Computed density, formation energy and volume per atom for crystals that contain aluminium

For 8 crystals that contain aluminium, the density, formation energy and volume per atom were calculated with PBEsol using SIESTA 5.4.2, and the results are collected below. The listed mean atomic mass derives from composition alone, not from the calculations.

```
crystal,structure,density (g/cm³),formation energy (eV/atom),mean atomic mass (u),volume per atom (Å³)
Al2Cu,I4/mmm,4.6,-0.0944,39,14.265
Al2GaInO6,R3,5.6,-2.4173,33,9.935
LuAl2GaO6,P4/mmm,6.7,-2.4471,39,9.796
AlW3MoS8,R3m,6.8,-0.9771,72,17.369
AlIn5Sb4As2,P3m1,5.4,-0.1183,103,31.994
AlTlH4,I4/mcm,5.6,0.0512,39,11.540
AlGa3SbAs3,Pm,4.9,-0.2822,73,24.529
Sr2TaAlTe6,C2/m,6.1,-0.7116,115,31.217
```

LuAl2GaO6 sits at the bottom of the volume per atom range with 9.796 Å³, and AlIn5Sb4As2 at the top with 31.994 Å³. A larger volume per atom mostly goes with a higher mean atomic mass, though not in every case. Compared with LuAl2GaO6, Al2GaInO6 has a larger volume per atom (9.935 Å³ versus 9.796 Å³) and yet a lower mean atomic mass (33 u versus 39 u).